Below are calculated band gaps for 18 crystals of space group P2_1/c. The method throughout is PBEsol, and the code is SIESTA. The crystal structures were relaxed beforehand with r2SCAN, not with the method used for these values. Keep in mind that the mean atomic mass is fixed by the formula and is not an output of the calculations.

| crystal | band gap (eV) | mean atomic mass (u) |
|---|---|---|
| K2CO3 | 4.0 | 23.03 |
| YScAl2O6 | 3.1 | 28.38 |
| Mg3WO6 | 3.1 | 35.27 |
| CaMg2WO6 | 2.9 | 36.85 |
| BaZrAl2O6 | 4.0 | 37.85 |
| Ca3WO6 | 3.1 | 40.01 |
| LuYAl2O6 | 2.8 | 41.38 |
| ZrSnO4 | 2.5 | 45.66 |
| NbSbO4 | 2.2 | 46.44 |
| HfSnO4 | 2.4 | 60.20 |
| Al4RuOs | 0.0 | 66.54 |
| SrSnS2 | 1.2 | 67.61 |
| HfO2 | 3.9 | 70.16 |
| TaNO | 1.9 | 70.32 |
| NaSb | 0.3 | 72.38 |
| TaPO | 0.0 | 75.97 |
| BaSnS2 | 1.6 | 80.04 |
| TaAsO | 0.0 | 90.62 |

There is a rough trend in the table: a higher mean atomic mass mostly comes with a smaller band gap. An exception to watch for is HfO2. Its mean atomic mass of 70.16 u is above the 41.38 u of LuYAl2O6, and still its band gap (3.9 eV) is larger than that of LuYAl2O6 (2.8 eV). Split the table in two: the 3 crystals that contain tantalum average 0.6 eV in band gap, and the rest average 2.5 eV.